I ran PET-MAD-S 1.6 calculations in UPET for 14 crystals that contain phosphorus, and the table below gives the mean nearest-neighbour distance and density that came out of them. Unlike the other columns, the mean atomic mass was not calculated but simply taken from the formula.

\begin{tabular}{lrrrr}
\hline
crystal & structure & mean nearest-neighbour distance (Å) & density (g/cm³) & mean atomic mass (u) \\
\hline
Cd2Pb2Sb3P & C2 & 2.69 & 6.36 & 129.43 \\
CaZn2AsP & P2/m & 2.51 & 4.26 & 55.35 \\
Ga4Sb3P & P-43m & 2.51 & 5.28 & 84.39 \\
AlInSbP & Cm & 2.51 & 4.49 & 73.63 \\
GaInSbP & Cm & 2.50 & 5.14 & 84.32 \\
AlGaIn4P6 & P3m1 & 2.46 & 4.29 & 61.82 \\
AlGaIn2As3P & Cm & 2.46 & 4.86 & 72.76 \\
Al2GaSbP2 & P3m1 & 2.41 & 3.68 & 51.23 \\
Ga4As3P & Cm & 2.41 & 5.01 & 66.83 \\
Al2GaInP4 & P-4m2 & 2.40 & 3.47 & 45.30 \\
Ga6AsP5 & P-4m2 & 2.37 & 4.35 & 54.01 \\
CrP2 & C2/m & 2.30 & 4.99 & 37.98 \\
Al2BSbP2 & P3m1 & 2.22 & 3.46 & 41.41 \\
B4Sb3P & P-43m & 2.11 & 5.63 & 54.94 \\
\hline
\end{tabular}

Cd2Pb2Sb3P comes out with the largest mean nearest-neighbour distance in the table (2.69 Å), and B4Sb3P with the smallest mean nearest-neighbour distance (2.11 Å). The mean atomic mass and the mean nearest-neighbour distance broadly go together here, so that a higher mean atomic mass usually comes with a larger mean nearest-neighbour distance. Not every pair fits, though. AlGaIn2As3P has a mean atomic mass of 72.76 u and CaZn2AsP one of 55.35 u, so AlGaIn2As3P is the one with the higher mean atomic mass, and still its mean nearest-neighbour distance of 2.46 Å is smaller than the 2.51 Å of CaZn2AsP.